**Films that contain sulfur: minimum direct gap, ionisation energy and electron affinity**

The table below lists the minimum direct gap, ionisation energy and electron affinity of 8 films that contain sulfur, as calculated with r2SCAN in VASP. Relaxation of the crystal structures had been carried out beforehand with PBEsol.

| crystal | crystal structure | film | minimum direct gap (eV) | ionisation energy (eV) | electron affinity (eV) |
|---|---|---|---|---|---|
| MgCdTeS(11-20) | – | 8 Å, Te at the surface | 1.78 | 5.29 | 3.51 |
| Pb4Te2SeS(010) | C2/m | 8.8 Å | 1.32 | 4.86 | 3.62 |
| Cd5SeS4(11-20) | R3m | 6.2 Å | 2.12 | 6.03 | 3.91 |
| Ir2SbAsS2(001) | P2_1 | 17.7 Å | 0.77 | 5.13 | 4.51 |
| Pb2SeS(11-20) | P3m1 | 10.1 Å | 1.75 | 4.51 | 2.76 |
| ZnHgS2(11-20) | – | 8 Å, S at the surface | 1.78 | 6.09 | 4.31 |
| Sb2AsS2(110) | C2/m | 11.0 Å | 0.71 | 5.21 | 4.75 |
| Ag2GeS3(100) | Cmc2_1 | 17.5 Å | 1.27 | 5.76 | 4.50 |

With 2.12 eV, Cd5SeS4(11-20) shows the largest minimum direct gap of the set, while Sb2AsS2(110), with 0.71 eV, shows the smallest. In general, a larger minimum direct gap goes together with a smaller electron affinity in this set, although the relation is not strict. Cd5SeS4(11-20) and Pb2SeS(11-20) illustrate that the relation is not strict: Cd5SeS4(11-20) has the larger minimum direct gap of the two (2.12 eV against 1.75 eV), yet the larger electron affinity (3.91 eV against 2.76 eV). The same departure is seen for ZnHgS2(11-20) relative to Pb4Te2SeS(010): with 1.78 eV against 1.32 eV, ZnHgS2(11-20) has the larger minimum direct gap, and yet its electron affinity (4.31 eV) is larger than that of Pb4Te2SeS(010) (3.62 eV). The minimum direct gap hardly distinguishes Pb2SeS(11-20) (1.75 eV) from ZnHgS2(11-20) (1.78 eV), whereas the electron affinity does, being 2.76 eV for the former and 4.31 eV for the latter.